For 9 crystals of space group R-3, the lattice parameter a and density were calculated with CHGNet 0.3.0+D3(BJ), using the chgnet package. The values are given in the table below. Unlike the other columns, the mean atomic mass was not calculated but derived from the formula.

| crystal | mean atomic mass (u) | a (Å) | density (g/cm³) |
|---|---|---|---|
| In2O3 | 55.5 | 5.5883 | 6.7 |
| PI3 | 102.9 | 7.0708 | 4.5 |
| Al2O3 | 20.4 | 4.8258 | 3.8 |
| La4Ti3O12 | 46.9 | 5.5589 | 6.4 |
| LiNbO3 | 29.6 | 5.2255 | 4.4 |
| AsI3 | 113.9 | 7.0710 | 5.1 |
| Ba2LaRuO6 | 61.1 | 6.1032 | 6.4 |
| ZrHf2S6 | 71.2 | 6.2528 | 5.3 |
| Ga2O3 | 37.5 | 5.0682 | 6.0 |

Crystals with a larger lattice parameter a mostly have a higher mean atomic mass as well. LiNbO3 and Ga2O3 run against this tendency. Although LiNbO3 has the larger lattice parameter a (5.2255 Å, compared with 5.0682 Å for Ga2O3), its mean atomic mass of 29.6 u is lower than the 37.5 u of Ga2O3. Averaged over the 6 crystals that contain oxygen, the lattice parameter a is 5.3950 Å, and averaged over the others, 6.7982 Å. Along Al2O3 4.8258 Å, Ga2O3 5.0682 Å, In2O3 5.5883 Å, where only one element moves down its group, each step is accompanied by a rise in the lattice parameter a. Of the crystals listed, AsI3 has the largest lattice parameter a, at 7.0710 Å, and Al2O3 the smallest, at 4.8258 Å.